### Band gaps across crystals of space group R-3

PBE calculations in GPAW 26.7.0 with local orbitals gave the band gaps listed here for 6 crystals of space group R-3. The mean atomic mass is not a calculated result but follows from the formula. PBE tends to give band gaps below the measured values.

\begin{tabular}{lrr}
\hline
crystal & mean atomic mass (u) & band gap (eV) \\
\hline
ZnSnO3 & 46.42 & 1.20 \\
AlIn3O6 & 46.74 & 1.47 \\
MgTiO3 & 24.03 & 3.47 \\
FeCo3S8 & 40.76 & 0.00 \\
SiSn3O8 & 42.68 & 0.84 \\
NaBiH6 & 29.75 & 0.00 \\
\hline
\end{tabular}

The band gap says little about the mean atomic mass in this set of crystals.